Computed mean nearest-neighbour distance, formation energy and density for crystals that contain hafnium

We computed the mean nearest-neighbour distance, formation energy and density of 10 crystals that contain hafnium at the PBEsol level in VASP, and the table gathers the values. We include the mean atomic mass for reference. It is obtained from the formula, not computed.

| crystal | structure | mean nearest-neighbour distance (Å) | formation energy (eV/atom) | mean atomic mass (u) | density (g/cm³) |
|---|---|---|---|---|---|
| Hf2TiVO8 | C222 | 1.95 | -3.16 | 48.65 | 6.52 |
| Zr5HfN8 | I-4 | 2.05 | -1.48 | 53.33 | 5.71 |
| HfNbV2N4 | P3m1 | 2.11 | -1.37 | 53.66 | 9.24 |
| HfNbVN3 | Imm2 | 2.12 | -1.45 | 60.73 | 9.83 |
| Ba4HfNb2SnO12 | P4/mmm | 2.22 | -2.92 | 61.22 | 7.30 |
| ZrHfNi8As4 | Cmmm | 2.39 | -0.59 | 74.21 | 9.54 |
| HfCoPdSi2 | I-4m2 | 2.42 | -0.75 | 80.00 | 9.39 |
| Hf2N2O | P2 | 2.07 | -2.30 | 80.20 | 10.87 |
| HfTiCu2Ge2 | I4mm | 2.55 | -0.53 | 83.12 | 9.23 |
| Hf4Si3GeS4 | I-42m | 2.58 | -1.24 | 83.26 | 8.47 |

- Looking at the mean nearest-neighbour distance, the largest value belongs to Hf4Si3GeS4 (2.58 Å) and the smallest to Hf2TiVO8 (1.95 Å).
- Crystals with a higher mean atomic mass tend to have a larger mean nearest-neighbour distance as well, though not necessarily without exceptions.
- The trend does not hold for Hf2N2O and Ba4HfNb2SnO12. Although the mean atomic mass of Hf2N2O is higher (80.20 u versus 61.22 u), its mean nearest-neighbour distance (2.07 Å) is smaller than that of Ba4HfNb2SnO12 (2.22 Å).

Calculations of this kind do not tell us whether all of these crystals can be made, and some of them exist only on paper.